Computed formation energy, maximum atomic spin moment and volume per atom for crystals of space group Cc that contain oxygen

For 13 crystals of space group Cc that contain oxygen I calculated formation energy, maximum atomic spin moment and volume per atom with PBE+U. The runs were done in VASP 6.6.1, and the results are in the table. Mean atomic mass is fixed by composition and is listed for reference, not as a result.

\begin{tabular}{lrrrr}
\hline
crystal & formation energy (eV/atom) & max. spin moment of an atom (μB) & volume per atom (Å³) & mean atomic mass (u) \\
\hline
Li2Fe3WO8 & -1.99 & 4.27 & 10.97 & 35.2 \\
Mg2NiRhO5 & -1.94 & 1.79 & 11.08 & 32.2 \\
MgV4NiO8 & -2.44 & 1.88 & 11.19 & 29.6 \\
Ca2CrOF6 & -3.46 & 2.27 & 12.76 & 26.2 \\
V2CrO3F6 & -2.78 & 2.86 & 13.26 & 26.3 \\
BaVSi3O9 & -3.17 & 1.00 & 13.68 & 29.8 \\
Sr2Co2O5 & -2.19 & 2.92 & 13.71 & 41.5 \\
Mn3Sn2O9 & -1.68 & 3.82 & 13.74 & 39.0 \\
Sr2CrOF6 & -3.52 & 2.28 & 13.82 & 35.7 \\
Ba2CrOF6 & -3.55 & 2.32 & 15.68 & 45.7 \\
Ba4MnCoO6 & -2.52 & 4.43 & 18.09 & 63.3 \\
Rb2FeAs2O7 & -1.90 & 3.73 & 20.70 & 40.7 \\
Cs3Rb5MnO6 & -1.40 & 3.01 & 27.13 & 65.1 \\
\hline
\end{tabular}

Sorting by volume per atom roughly sorts by mean atomic mass as well, with a larger volume per atom usually meaning a higher mean atomic mass. Compare V2CrO3F6 with Li2Fe3WO8: volume per atom 13.26 Å³ against 10.97 Å³, so V2CrO3F6 has the larger volume per atom. Its mean atomic mass, 26.3 u, is still lower than the 35.2 u of Li2Fe3WO8. Another case of this kind concerns Ca2CrOF6 and Mg2NiRhO5. Of the two, Ca2CrOF6 has the larger volume per atom, 12.76 Å³ as opposed to 11.08 Å³, whereas its mean atomic mass is lower: 26.2 u against 32.2 u for Mg2NiRhO5. The volume per atom of Cs3Rb5MnO6 is the largest in the set (27.13 Å³), and that of Li2Fe3WO8 is the smallest (10.97 Å³).